Band gap, electron affinity and surface energy across films that contain oxygen

The table below lists 7 films that contain oxygen with their band gap, electron affinity and surface energy, all calculated with LDA in GPAW 26.7.0.

| crystal | crystal structure | film | band gap (eV) | electron affinity (eV) | surface energy (J/m²) |
|---|---|---|---|---|---|
| Ta2O5(110) | Cmmm | 11.0 Å | 2.33 | 4.468 | 0.9 |
| TiO2(001) | I4_1/amd | 14.2 Å | 1.39 | 5.104 | 1.4 |
| GeO2(100) | rutile | 11.0 Å | 2.16 | 6.498 | 1.4 |
| MgZnO2(010) | Cm | 6.5 Å | 2.15 | 3.798 | 1.4 |
| ZrHfO4(001) | P2_1/c | 10.7 Å | 3.51 | 3.342 | 1.7 |
| Mg3Zn2O5(100) | C2/m | 17.1 Å | 0.15 | 4.175 | 2.8 |
| HfO2(010) | P2_1/c | 5.1 Å | 1.94 | 2.159 | 3.0 |

The surface energy and the electron affinity tend to move in opposite directions in this table. Compare GeO2(100) with Ta2O5(110): at 1.4 J/m² against 0.9 J/m², the surface energy of GeO2(100) is higher, while its electron affinity of 6.498 eV is larger than the 4.468 eV of Ta2O5(110).